## Crystals of space group Cm that contain fluorine and their calculated band gap and formation energy

Calculations with GPAW 26.7.0 at the PBE level supply the band gap and formation energy of the 9 crystals of space group Cm that contain fluorine assembled in the table.

```
crystal     band gap (eV)  formation energy (eV/atom)
KMg2ScF8            5.118                       -3.44
KScZn2F8            4.173                       -2.84
KScCd2F8            3.661                       -2.76
InTlBi2F8           3.291                       -2.16
KScHg2F8            2.107                       -2.45
MgZnH3F             1.854                       -0.69
Ba2Sn2N3F3          0.000                       -1.19
Ba2Ti2N3F3          0.000                       -2.08
Mn2PF               0.000                       -0.83
```

Of the crystals in the table, MgZnH3F has the highest formation energy, at -0.69 eV/atom, while KMg2ScF8 has the lowest, at -3.44 eV/atom. On the whole, the band gap and the formation energy move in opposite directions: where the band gap is larger, the formation energy is usually lower. One departure from the trend concerns MgZnH3F and Ba2Sn2N3F3. Although the band gap of MgZnH3F is larger, at 1.854 eV compared with 0.000 eV, its formation energy is higher, -0.69 eV/atom against -1.19 eV/atom. Those 4 crystals in the table that contain potassium show a mean formation energy of -2.87 eV/atom, the rest one of -1.39 eV/atom. Along the series KScZn2F8 -2.84 eV/atom, KScCd2F8 -2.76 eV/atom, KScHg2F8 -2.45 eV/atom, where only one element changes down a group of the periodic table, the formation energy rises at every step. Band gaps calculated with PBE are usually smaller than measured ones.